### Densities of states near the Fermi level for a set of crystals of space group Cmmm

For 9 crystals of space group Cmmm, the densities of states near the Fermi level were calculated with LAK using VASP. The results are given below. The geometries used here had been relaxed with PBEsol. Unlike the other columns, the mean atomic mass follows directly from the formula.

| crystal | DOS within 0.2 eV of the Fermi level (states/eV per atom) | mean atomic mass (u) |
|---|---|---|
| PtRuS4 | 0.797 | 70.73 |
| Ni3PtGe4 | 0.432 | 82.71 |
| BaPt3O6 | 0.183 | 81.86 |
| Al4Ni3Pt | 0.394 | 59.89 |
| HfWO4 | 0.678 | 71.05 |
| PtWO4 | 0.374 | 73.82 |
| TiWO4 | 0.584 | 49.28 |
| TiTaAl6 | 0.259 | 48.84 |
| Ni3PtSi4 | 0.276 | 60.44 |

No consistent relation between the density of states near the Fermi level and the mean atomic mass is apparent here. PtRuS4 shows the highest density of states near the Fermi level, 0.797 states/eV per atom, while BaPt3O6 shows the lowest density of states near the Fermi level, 0.183 states/eV per atom.